## Calculated effective hole mass and band gap of crystals of space group R32

Here you will find 6 crystals of space group R32, each with its effective hole mass and band gap. None of these values are measured. They come from LDA calculations run in VASP. The structures used here are not relaxed with the same method. They were relaxed earlier with PBE.

```
crystal,hole mass (mₑ),band gap (eV)
ScBiO3,0.787,2.1
HfAl2PbO6,1.317,2.3
BaHfAl2O6,1.076,3.0
MgHfAl2O6,0.789,3.6
CaHfAl2O6,0.913,3.7
LaYSc2O6,0.798,3.8
```

The largest band gap here is that of LaYSc2O6, 3.8 eV, and the smallest is that of ScBiO3, 2.1 eV. Sorting by effective hole mass does not put the crystals in any recognisable order of band gap. ScBiO3 and MgHfAl2O6 have nearly the same effective hole mass (0.787 mₑ and 0.789 mₑ) but clearly different band gaps: 2.1 eV and 3.6 eV.

Expect the LDA band gaps to be smaller than measured ones in most cases.